**Table of density of states near the Fermi level and minimum optical phonon frequency for crystals that contain titanium**

The table below lists 10 crystals that contain titanium with their density of states near the Fermi level and minimum optical phonon frequency, all calculated with PBEsol in the unnamed code.

| crystal | structure | DOS within 0.2 eV of the Fermi level (states/eV per atom) | min. optical phonon at Γ (cm⁻¹) |
|---|---|---|---|
| Ti3N | P6_322 | 0.579 | 132.02 |
| Ti2Nb2CN3 | P4mm | 0.406 | 150.39 |
| TiCr3O6 | R3 | 0.380 | 193.99 |
| HfTiC2 | I4_1/amd | 0.146 | 174.16 |
| TiTaSi | P-62m | 0.839 | 101.57 |
| Hf2TiNbC4 | C2/m | 0.235 | 157.14 |
| Ti3MoCN3 | Amm2 | 0.343 | 136.70 |
| Ti2In | P6_3/mmc | 1.340 | 46.80 |
| Ti2TaNbN4 | Cmmm | 0.415 | 121.89 |
| TiAlCu | Imma | 0.828 | 108.86 |

TiCr3O6 has the highest minimum optical phonon frequency of the table, 193.99 cm⁻¹. At the other end is Ti2In, with 46.80 cm⁻¹. There is a general tendency for the density of states near the Fermi level to be lower in crystals whose minimum optical phonon frequency is higher.

Compare TiCr3O6 with Hf2TiNbC4. Although the minimum optical phonon frequency of TiCr3O6 (193.99 cm⁻¹) is higher than that of Hf2TiNbC4 (157.14 cm⁻¹), the density of states near the Fermi level of TiCr3O6 (0.380 states/eV per atom) is higher than that of Hf2TiNbC4 (0.235 states/eV per atom). If we separate out the 4 crystals that contain carbon, their minimum optical phonon frequency averages 154.60 cm⁻¹. For the rest, the average is 117.52 cm⁻¹.